### Minimum direct gap and ionisation energy in sheets that contain tellurium

Listed here are 9 sheets that contain tellurium with their minimum direct gap and ionisation energy, as calculated with PBE+D3 in GPAW. The structures used here had been relaxed beforehand with PBE+D3(BJ), not with the method of the calculations themselves.

```
crystal                     form  minimum direct gap (eV)  ionisation energy (eV)
InTe                    2 layers                    1.037                    4.75
CuTe2Cl             single layer                    0.894                    4.69
BiSbTe3                 2 layers                    0.533                    4.60
Bi3SbTe6            single layer                    1.203                    5.04
As2Te3              single layer                    0.865                    4.70
Sb2Te3      parallel, Te over Sb                    0.552                    4.45
BiSb3Te5Se              2 layers                    0.402                    4.75
In2Te5                  2 layers                    1.048                    4.95
Li2TeO3                 2 layers                    3.617                    5.40
```

Where one crystal has a larger minimum direct gap than another, its ionisation energy is usually higher too. The ionisation energy of CuTe2Cl is lower than that of BiSb3Te5Se (4.69 eV against 4.75 eV), even though CuTe2Cl has the larger minimum direct gap (0.894 eV against 0.402 eV). The minimum direct gap ranges from 0.402 eV for BiSb3Te5Se to 3.617 eV for Li2TeO3.